### Summary: work function and density of states near the Fermi level of films that contain nickel

Using CP2K 2026.2 with LDA, I calculated the work function and density of states near the Fermi level of 14 films that contain nickel, and these are the values. The calculations start from structures previously relaxed with PBEsol.

| crystal | crystal structure | film | work function (eV) | DOS within 0.2 eV of the Fermi level (states/eV per atom) |
|---|---|---|---|---|
| VNi2(010) | Immm | 3.5 Å | 4.82 | 2.195 |
| CdCoNiGe(110) | P4mm | 6.0 Å | 4.67 | 0.830 |
| ZrNi4As2(001) | P4_2/mnm | 9.3 Å | 4.68 | 0.829 |
| TiNiSi(100) | Pnma | 6.1 Å | 4.69 | 0.798 |
| Ni2Ge(10-10) | P6_3/mmc | 6.9 Å | 4.79 | 0.712 |
| TlNi2S2(101) | I4/mmm | 3.6 Å | 4.72 | 0.621 |
| Ni2SbAs(11-20) | P-6m2 | 7.5 Å | 4.90 | 0.604 |
| Ni2P(10-10) | P-62m | 5.0 Å | 5.06 | 0.567 |
| NiGe(100) | Pnma | 8.0 Å | 4.65 | 0.563 |
| LaMg2Ni(001) | Cmcm | 12.4 Å | 3.35 | 0.530 |
| TiNiS2(010) | Imm2 | 16.9 Å | 4.90 | 0.509 |
| Al2Ni(100) | C2/m | 6.3 Å | 4.51 | 0.416 |
| Ni2SiGe(110) | Pmm2 | 9.0 Å | 4.78 | 0.290 |
| CoNiSi4(101) | P4/mmm | 12.3 Å | 5.03 | 0.267 |

The work function and the density of states near the Fermi level do not appear to be related in any clear way here. At the top of the range in density of states near the Fermi level is VNi2(010) with 2.195 states/eV per atom, at the bottom CoNiSi4(101) with 0.267 states/eV per atom.